For 11 crystals of three elements we give the mean nearest-neighbour distance, Fermi velocity and formation energy. All values were computed with vdW-DF-cx using SIESTA 5.4.2.

| crystal | structure | mean nearest-neighbour distance (Å) | mean Fermi velocity (×10⁵ m/s) | formation energy (eV/atom) |
|---|---|---|---|---|
| TaVW2 | P4/mmm | 2.7246 | 5.915 | −0.05 |
| Li2CuAs | Heusler | 2.6003 | 5.645 | −0.30 |
| ZrVSi2 | Immm | 2.5692 | 4.674 | −0.40 |
| Li2CuP | Heusler | 2.5294 | 5.179 | −0.28 |
| Co2NiPt | Pmmm | 2.4353 | 2.780 | −0.02 |
| CuSnO2 | P4mm | 2.0517 | 3.317 | −0.90 |
| TlNiSb2 | P-4m2 | 2.5866 | 4.479 | 0.26 |
| GaInSb2 | R-3m | 2.9330 | 8.738 | 0.01 |
| InCu2Sb | P-6m2 | 2.6106 | 10.023 | 0.07 |
| HgSnS2 | P4mm | 2.6612 | 7.184 | −0.27 |
| Li2InAg | F-43m | 2.8435 | 10.301 | −0.28 |

Li2InAg has the highest Fermi velocity in the table (10.301 ×10⁵ m/s) and Co2NiPt the lowest (2.780 ×10⁵ m/s). The mean nearest-neighbour distance and the Fermi velocity tend to rise together. TaVW2 and InCu2Sb go against this: TaVW2 has the larger mean nearest-neighbour distance (2.7246 Å against 2.6106 Å), yet its Fermi velocity is lower (5.915 ×10⁵ m/s against 10.023 ×10⁵ m/s). The tendency also fails for TlNiSb2 and Li2CuP. Although TlNiSb2 has the larger mean nearest-neighbour distance of the two (2.5866 Å, against 2.5294 Å for Li2CuP), its Fermi velocity is lower: 4.479 ×10⁵ m/s as opposed to 5.179 ×10⁵ m/s.